Band gaps for a set of crystals that contain nitrogen

We calculated the band gaps for 12 crystals that contain nitrogen using G0W0@PBE in VASP, and the results are gathered in the table. The crystal structures were relaxed beforehand with PBEsol, a different method from the one used for the values here. The mean atomic mass is not a calculated result. It follows directly from the chemical formula.

| crystal | structure | band gap (eV) | mean atomic mass (u) |
|---|---|---|---|
| Al4P3N | P-43m | 1.21 | 26.86 |
| Sc2AlInN4 | P2/m | 2.54 | 35.97 |
| LiNO3 | R-3c | 6.75 | 13.79 |
| GaInN2 | R-3m | 1.14 | 53.14 |
| ScInN2 | R-3m | 2.95 | 46.95 |
| Y2InN3 | P-3m1 | 1.92 | 55.78 |
| NaCNO | R3m | 7.63 | 16.25 |
| NaSi2N3 | Cmc2_1 | 6.06 | 20.20 |
| NaNO3 | R-3c | 7.17 | 17.00 |
| MoN2 | P6_3/mmc | 1.53 | 41.32 |
| Sc2AlGa3N6 | P31m | 3.53 | 34.18 |
| AlBPN | P3m1 | 2.10 | 20.69 |

The band gap spans a range from 1.14 eV for GaInN2 up to 7.63 eV for NaCNO, which mark the smallest and largest values in the set. There is a general tendency for a larger band gap to go with a lower mean atomic mass. Do not expect it to hold for every pair. A case that breaks the pattern is ScInN2. Its band gap of 2.95 eV is larger than the 1.21 eV of Al4P3N, and yet its mean atomic mass, at 46.95 u, is higher than the 26.86 u of Al4P3N. Averaged over the 3 crystals that contain oxygen, the band gap is 7.18 eV, compared with 2.55 eV for the rest.